### Calculated volume per atom, formation energy and density of crystals that contain lutetium

The table below lists the volume per atom, formation energy and density of 12 crystals that contain lutetium, as calculated with PBE in VASP. The mean atomic mass in the table is not a calculated result but follows from the chemical formula.

```
crystal     structure  volume per atom (Å³)  formation energy (eV/atom)  mean atomic mass (u)  density (g/cm³)
Lu2ScTl9        P-3m1                26.531                      −0.100                186.19             11.7
LuBi        rock salt                30.160                      −0.744                191.97             10.6
Lu2In3Sn3        Pmm2                25.252                      −0.337                131.32              8.6
LaLuTa2O8         P-1                13.004                      −3.260                 66.98              8.6
LuYGaN3          Imm2                12.842                      −1.096                 62.60              8.1
Lu2Ga8Cu       P4/mmm                18.343                      −0.356                 88.30              8.0
Lu4ZrSe4O4       C2/m                18.976                      −2.708                 90.08              7.9
LuNbN2F2        P-4m2                12.149                      −2.187                 55.65              7.6
LaLuNb2O8         I-4                13.320                      −3.160                 52.31              6.5
LuScSe3          R-3c                27.354                      −1.490                 91.37              5.5
LuSc2AlO6      P4/mmm                12.193                      −2.548                 38.79              5.3
LuYS3             R32                24.774                      −2.037                 72.01              4.8
```

The mean atomic masses roughly follow the formation energies, with the higher mean atomic masses found mostly among the crystals of higher formation energy. This does not hold for LuYGaN3 compared with Lu4ZrSe4O4. With a higher formation energy, −1.096 eV/atom versus −2.708 eV/atom, LuYGaN3 nonetheless has a lower mean atomic mass, 62.60 u versus 90.08 u. Of the crystals listed, Lu2ScTl9 has the highest formation energy, −0.100 eV/atom, and LaLuTa2O8 has the lowest formation energy, −3.260 eV/atom.